Results for crystals that contain scandium: formation energies

Calculated quantities: formation energies. Set: 10 crystals that contain scandium. Method: PBEsol. Program: CP2K 2026.2. Mean atomic masses are obtained from the formulas, not from the calculations.

| crystal | structure | formation energy (eV/atom) | mean atomic mass (u) |
|---|---|---|---|
| Sc2Hf3BC4 | R3m | −0.70 | 68 |
| Y3Sc4GaN8 | Pmmm | −1.73 | 39 |
| ScAlO3 | R-3 | −3.30 | 24 |
| ScAg3C | Pm-3m | 0.57 | 76 |
| ScAlN2 | I4_1/amd | −1.68 | 25 |
| Sc2InN3 | C2/m | −1.36 | 41 |
| ScInN2 | P-3m1 | −0.99 | 47 |
| Li12Sc4SO11 | Amm2 | −2.18 | 17 |
| Ba2Sc2As2C | P-6m2 | −0.34 | 75 |
| KScSn2O6 | P4/mmm | −1.72 | 42 |

Of all entries, ScAg3C has the highest formation energy, 0.57 eV/atom, and ScAlO3 the lowest, −3.30 eV/atom. Crystals with a higher formation energy mostly have a higher mean atomic mass as well. Compare ScAlN2 (formation energy −1.68 eV/atom, mean atomic mass 25 u) with Y3Sc4GaN8 (formation energy −1.73 eV/atom, mean atomic mass 39 u). Here the crystal with the higher formation energy has the lower mean atomic mass. Splitting the table into the 3 crystals that contain carbon and the remainder gives mean formation energies of −0.16 eV/atom and −1.85 eV/atom, respectively.